### Table of surface energy and mean nearest-neighbour distance for films with (10-11) faces

Calculated values of surface energy and mean nearest-neighbour distance are tabulated for 8 films with (10-11) faces. The method is PET-MAD-S 1.6 and the program UPET.

| crystal | crystal structure | film | surface energy (J/m²) | mean nearest-neighbour distance (Å) |
|---|---|---|---|---|
| Zr(10-11) | hcp | 9.9 Å | 1.77 | 3.033 |
| In2O3(10-11) | R-3c | 9.2 Å | 1.73 | 2.066 |
| MgAl4(10-11) | R-3m | 10.1 Å | 0.94 | 2.743 |
| LiAg3(10-11) | P6_3/mmc | 10.1 Å | 0.89 | 2.765 |
| MgAl2(10-11) | P-3m1 | 7.6 Å | 0.78 | 2.830 |
| TiO2(10-11) | P3_221 | 3.9 Å | 0.62 | 1.868 |
| Sn4As3(10-11) | R-3m | 3.5 Å | 0.55 | 2.668 |
| BaSr4(10-11) | R-3m | 10.9 Å | 0.41 | 4.222 |

Across this table, the mean nearest-neighbour distance gives no clear guide to the surface energy. At 4.222 Å, the mean nearest-neighbour distance of BaSr4(10-11) is the largest in the table. That of TiO2(10-11), 1.868 Å, is the smallest.